Computed band gap and volume per atom for crystals of three elements

Using r2SCAN+rVV10 in VASP, band gap and volume per atom were calculated for 11 crystals of three elements, and the table gives the results. Unlike the other columns, the mean atomic mass comes from the formula, not from the calculations.

```
crystal	band gap (eV)	volume per atom (Å³)	mean atomic mass (u)
HfTaC2 (P-4m2)	0.0	14.75	96
SiGe3Sn2 (P3m1)	0.0	26.09	81
Ga2InSb3 (P3m1)	0.0	30.62	103
LaRu4Sb12 (Im-3)	0.0	23.75	118
Al2GaAs3 (P3m1)	1.6	22.69	58
Li4Se3S (P3m1)	0.6	18.40	37
Ga5BN6 (P-62m)	2.2	12.40	37
SrHCl (P4/nmm)	4.3	19.29	41
MgCdTe2 (I-42d)	2.1	34.02	98
BSbAs2 (P-3m1)	0.0	19.72	71
MgHgS2 (R3m)	0.7	21.68	72
```

In most cases, the volume per atom is larger where the mean atomic mass is higher. Compare HfTaC2 with Al2GaAs3: HfTaC2 has the higher mean atomic mass, 96 u against 58 u, and still its volume per atom (14.75 Å³) is smaller than that of Al2GaAs3 (22.69 Å³). Comparing LaRu4Sb12 with MgCdTe2 gives a further exception: the mean atomic mass is higher for LaRu4Sb12 (118 u) than for MgCdTe2 (98 u), but the volume per atom is smaller for LaRu4Sb12 (23.75 Å³) than for MgCdTe2 (34.02 Å³). With 34.02 Å³, MgCdTe2 has the largest volume per atom in the table, while Ga5BN6 has the smallest, 12.40 Å³.